In this example, CP2K and LDA were used to calculate the density of states near the Fermi level, density and formation energy for 11 crystals that contain germanium, and the results are collected in the table below. Remember that densities calculated with LDA are usually slightly too high, because the volumes come out slightly smaller than measured.

| crystal | structure | DOS within 0.2 eV of the Fermi level (states/eV per atom) | density (g/cm³) | formation energy (eV/atom) |
|---|---|---|---|---|
| NiGe | NiAs type | 0.4 | 8.277 | -0.28 |
| Tl2GePbTe2 | R3m | 0.1 | 7.758 | 0.03 |
| GeC | rock salt | 0.4 | 7.128 | 1.29 |
| GeSb | rock salt | 0.5 | 6.972 | 0.14 |
| ZrGe | NiAs type | 0.3 | 6.704 | -0.62 |
| CoGe | zinc blende | 0.6 | 6.463 | 0.56 |
| GeSn | Pmma | 0.1 | 5.828 | 0.07 |
| VGeBC | R3m | 0.5 | 5.314 | 0.16 |
| SiGe2C2 | R3m | 0.2 | 5.168 | 0.73 |
| Sc2GeTe2S2 | R3m | 0.8 | 4.598 | -0.57 |
| Si3GeC4 | Pmm2 | 0.2 | 3.931 | 0.44 |

Comparing density of states near the Fermi level and density in this table, no clear relation between the two appears.